Crystals that contain silicon: minimum direct gaps

The table below lists the minimum direct gaps of 17 crystals that contain silicon, calculated with r2SCAN in GPAW. The mean atomic mass follows from the formula alone and is not computed.

| crystal | minimum direct gap (eV) | mean atomic mass (u) |
|---|---|---|
| Si3SnO8 (P-4m2) | 4.4 | 27.6 |
| TiFe2Si (Heusler) | 0.8 | 46.9 |
| Ca2SiO4 (P-3m1) | 5.0 | 24.6 |
| SiO2 (P2_1) | 6.4 | 20.0 |
| Si6GeSn (R3m) | 0.4 | 45.0 |
| SnSiO4 (Pmmm) | 2.6 | 35.1 |
| Si3Ge3N8 (Imm2) | 2.7 | 29.6 |
| Zr3SiO8 (Pmmm) | 1.9 | 35.8 |
| TiSiO4 (P2) | 4.5 | 23.3 |
| Al2SiO5 (P-1) | 6.8 | 20.3 |
| Si5PbN8 (R-3m) | 1.6 | 32.8 |
| Si3GeO8 (P3m1) | 5.5 | 23.7 |
| Rb3SiH7 (P4/mbm) | 3.6 | 26.5 |
| SiGe3 (Imm2) | 0.4 | 61.5 |
| Si3Ge11 (Cm) | 1.1 | 63.1 |
| SiPbC2 (P-4m2) | 1.3 | 64.8 |
| ZrHfSi2O8 (Pmmm) | 2.5 | 37.8 |

As a rule, though not without exception, a crystal with a larger minimum direct gap has a lower mean atomic mass. The trend does not hold for every pair. SiPbC2 has the larger minimum direct gap (1.3 eV against 0.4 eV), yet its mean atomic mass is higher than that of Si6GeSn (64.8 u against 45.0 u). The 9 crystals that contain oxygen have a mean minimum direct gap of 4.4 eV. The others have a mean of 1.5 eV.